All values below come from PBE calculations in GPAW and give the bulk modulus, maximum zone-centre phonon frequency without LO shift and density of 20 crystals that contain antimony.

```
crystal       structure  bulk modulus (GPa)  max. phonon at Γ, no LO shift (cm⁻¹)  density (g/cm³)
GaBSbAs             R3m                75.3                                 590.6             5.45
Al3Sb2P           I-4m2                58.2                                 375.3             3.68
Al2SbP            P-4m2                62.6                                 373.1             3.41
AlIn2SbP2         I-4m2                57.2                                 366.0             4.50
Al4SbAs3           Pmm2                62.0                                 363.4             3.76
Al3SbAs2           P3m1                59.8                                 358.6             3.80
AlGa2SbAs2        I-4m2                57.8                                 345.3             4.71
Al2GaSbAs2           Cm                58.9                                 342.3             4.26
Li3Sb             Fm-3m                33.1                                 331.8             3.36
AlGa3SbAs3         P3m1                57.9                                 325.4             4.77
GaAlSb2             R3m                47.9                                 307.9             4.71
AlInSbAs           P3m1                49.1                                 292.0             4.74
AlGaIn2Sb4        P-42m                42.4                                 284.4             5.12
Ga3SbAs2          I-4m2                55.8                                 242.5             5.13
Ga2SbAs            P3m1                52.1                                 242.5             5.18
TaNbSb2            Imm2               131.5                                 226.9            10.07
GaIn2Sb2As         Imm2                41.9                                 212.7             5.40
GaSb        zinc blende                46.0                                 211.4             5.31
Ga4BiSb3          P-4m2                42.8                                 209.0             5.75
Y2Pt2SbAs           R3m                99.6                                 196.8             9.16
```

Sorting by density roughly reverses the order by maximum zone-centre phonon frequency without LO shift: the higher the density, the lower the maximum zone-centre phonon frequency without LO shift, on the whole. Not every pair follows the rule. The density of GaBSbAs is higher than that of GaAlSb2, 5.45 g/cm³ against 4.71 g/cm³, yet its maximum zone-centre phonon frequency without LO shift, 590.6 cm⁻¹, is higher than that of GaAlSb2, 307.9 cm⁻¹. Of all entries, Y2Pt2SbAs shows the lowest maximum zone-centre phonon frequency without LO shift, 196.8 cm⁻¹, and GaBSbAs the highest maximum zone-centre phonon frequency without LO shift, 590.6 cm⁻¹.